Below you'll find 8 crystals that contain tungsten with their effective hole mass and band gap. These are calculated values. The method was optB88-vdW, run in SIESTA 5.4.2. I took structures that had already been relaxed with PBE+D3(BJ). The mean atomic mass column comes straight from the formula, not from any calculation.

\begin{tabular}{lrrrr}
\hline
crystal & structure & hole mass (mₑ) & band gap (eV) & mean atomic mass (u) \\
\hline
W4S3O5 & Cm & 0.6 & 1.054 & 76.0 \\
Cu2WSe2S2 & Cmm2 & 0.8 & 0.919 & 76.1 \\
WSe2 & P6\_3/mmc & 0.8 & 0.883 & 113.9 \\
W3MoSe2S6 & Cm & 0.7 & 0.802 & 83.1 \\
WSeS & P-3m1 & 0.7 & 0.757 & 98.3 \\
W2TeSe3 & P3m1 & 0.9 & 0.745 & 122.0 \\
W3MoTe4Se4 & Cm & 1.2 & 0.615 & 122.8 \\
WMoTe2Se2 & P-6m2 & 0.7 & 0.410 & 115.5 \\
\hline
\end{tabular}

Mean atomic mass and band gap mostly move in opposite directions. Where the mean atomic mass is higher, the band gap is usually smaller. WSe2 and W3MoSe2S6 go against this. WSe2 has the higher mean atomic mass, 113.9 u against 83.1 u. Yet its band gap is larger, 0.883 eV against 0.802 eV. Similar mean atomic mass doesn't mean similar band gap here. WSe2 and WMoTe2Se2 have 113.9 u and 115.5 u for the first, and 0.883 eV and 0.410 eV for the second.